# Selected crystals of space group R32 and their calculated band gaps

Calculations with PBEsol in Elk provided the band gaps of the 8 crystals of space group R32 collected in the following table. The mean atomic mass given in the table is not a result of the calculations. It follows directly from the chemical formula.

| crystal | mean atomic mass (u) | band gap (eV) |
|---|---|---|
| LaYAl2O6 | 37.78 | 4.52 |
| YAl2InO6 | 35.37 | 2.28 |
| LuYO3 | 62.37 | 4.23 |
| ZrNb5N6 | 53.32 | 0.00 |
| Nb3Al2Mo3 | 77.57 | 0.00 |
| Nb3Al2W3 | 110.53 | 0.00 |
| Ta3Nb3Al2 | 109.44 | 0.00 |
| YScO3 | 36.37 | 4.36 |

- A comparison of averages gives a mean band gap of 0.00 eV for the 4 crystals that contain niobium, against 3.85 eV for all other entries.
- In general, the mean atomic mass tends to be lower where the band gap is larger.
- A counterexample is provided by LaYAl2O6 and YAl2InO6. With a band gap of 4.52 eV, LaYAl2O6 exceeds the 2.28 eV of YAl2InO6 in this respect, yet its mean atomic mass is higher: 37.78 u, as opposed to 35.37 u for YAl2InO6.